## Density of states near the Fermi level, outward shift of the neighbours and defect formation energy of point defects in crystals that contain tellurium

This table gathers calculated values of the density of states near the Fermi level, outward shift of the neighbours and defect formation energy for 6 point defects in crystals that contain tellurium. All of them come from PBEsol calculations run in Quantum ESPRESSO 7.5.

```
crystal     crystal structure                                              defect  DOS within 0.4 eV of the Fermi level (states/eV per atom)  mean outward shift of neighbours (Å)  defect formation energy (eV)
TlCu2Te2               I4/mmm                        Tl vacancy, cell of 24 atoms                                                      0.382                                -0.013                         0.500
NbRe3Te4S4                R3m                  S-on-Re antisite, cell of 24 atoms                                                      0.394                                -0.267                         2.557
InTe                rock salt                 Te-on-In antisite, cell of 32 atoms                                                      0.422                                 0.092                         0.228
Mn3Te2Se                P-3m1  Te-on-Mn antisite (next to 6 Te), cell of 24 atoms                                                      0.761                                 0.262                         1.017
AlCuTe2                 P-3m1                 Cu-on-Te antisite, cell of 36 atoms                                                      0.249                                -0.524                         0.718
CaMn2Te3                P-3m1                        Ca vacancy, cell of 23 atoms                                                      0.467                                 0.032                         2.612
```

In general, a higher density of states near the Fermi level goes along with a larger outward shift of the neighbours in these crystals, with some exceptions. Not every pair fits the tendency. The density of states near the Fermi level of the S-on-Re antisite in NbRe3Te4S4 (0.394 states/eV per atom) is higher than that of the Tl vacancy in TlCu2Te2 (0.382 states/eV per atom), but the outward shift of the neighbours of the S-on-Re antisite in NbRe3Te4S4, -0.267 Å, is smaller than the -0.013 Å found for the Tl vacancy in TlCu2Te2. Looking at the outward shift of the neighbours column, the Te-on-Mn antisite in Mn3Te2Se stands at the top with 0.262 Å, whereas the Cu-on-Te antisite in AlCuTe2, at -0.524 Å, has the smallest outward shift of the neighbours of the table.

The workflow considers neutral defects only, with energies for atoms taken from or given to the pure elements.